For each of 6 films that contain phosphorus, the table gives the electron affinity and minimum direct gap as calculated with PBEsol+D3(BJ) in PySCF 2.15.1. The geometries were taken from a prior relaxation with PBEsol.

| crystal | crystal structure | film | electron affinity (eV) | minimum direct gap (eV) |
|---|---|---|---|---|
| AlGa2P3(100) | I-4m2 | 3.9 Å | 3.788 | 2.042 |
| InP(110) | zinc blende | 12.5 Å | 4.119 | 1.081 |
| Al2In3As2P3(11-20) | R3m | 8.2 Å | 4.167 | 1.517 |
| AlP(110) | zinc blende | 9.7 Å | 5.016 | 1.187 |
| Al3In2P5(11-20) | R3m | 6.0 Å | 5.041 | 0.529 |
| Al2AsP(11-20) | R3m | 5.9 Å | 5.162 | 0.207 |

The table shows a broad inverse relation between electron affinity and minimum direct gap: a larger electron affinity usually accompanies a smaller minimum direct gap. An exception is Al2In3As2P3(11-20): its electron affinity is larger than that of InP(110) (4.167 eV against 4.119 eV), yet its minimum direct gap is larger (1.517 eV against 1.081 eV). AlGa2P3(100) has the largest minimum direct gap in the table, 2.042 eV. The smallest is that of Al2AsP(11-20), 0.207 eV.